Table of maximum atomic spin moment, distance to the site's neighbours and change in volume per atom for point defects in crystals that contain magnesium

For 13 point defects in crystals that contain magnesium, the maximum atomic spin moment, distance to the site's neighbours and change in volume per atom were calculated with r2SCAN in the unnamed code and are given below.

```
crystal	crystal structure	defect	max. spin moment of an atom (μB)	mean distance to neighbours (Å)	change in volume (%)
MgTiO3	R-3	Li-doped, cell of 40 atoms	0.08	2.163	0.18
MgSc2GeO6	P2_1/c	F-doped, cell of 40 atoms	0.13	2.204	2.04
Mg2HfGeO6	R3	Al-doped, cell of 40 atoms	0.14	1.938	-1.83
Mg2PN3	Cmc2_1	25% Sb	0.18	2.517	11.67
MgSe	wurtzite	Ga-doped, cell of 48 atoms	0.27	2.624	0.34
MgCdS2	P3m1	As-doped, cell of 36 atoms	0.28	2.592	0.75
Mg2InSbN4	Pmn2_1	Ge-doped, cell of 32 atoms	0.35	1.875	-1.47
MgGeO3	R-3	Ag-doped, cell of 40 atoms	0.44	2.238	2.17
MgO	wurtzite	4.17% N	0.62	2.052	0.42
KNaMg2F6	P4/mmm	8.33% O	0.79	1.994	1.14
MgCu2O3	Pmmn	Cr-doped, cell of 48 atoms	2.50	1.974	-0.36
Mg6ZnCrO8	P4/mmm	P-doped, cell of 32 atoms	2.80	2.284	6.11
MgZn3O4	Cm	Mn-doped, −2.4% biaxial strain in the (11-20) plane, cell of 32 atoms	3.93	2.020	0.59
```

There is no clear relation between distance to the site's neighbours and maximum atomic spin moment in this table. KNaMg2F6 with 8.33% O and Cr-doped MgCu2O3 have nearly the same distance to the site's neighbours (1.994 Å and 1.974 Å) but clearly different maximum atomic spin moments (0.79 μB and 2.50 μB). Mn-doped MgZn3O4 marks the upper end of the maximum atomic spin moment range with 3.93 μB, and Li-doped MgTiO3 the lower end with 0.08 μB.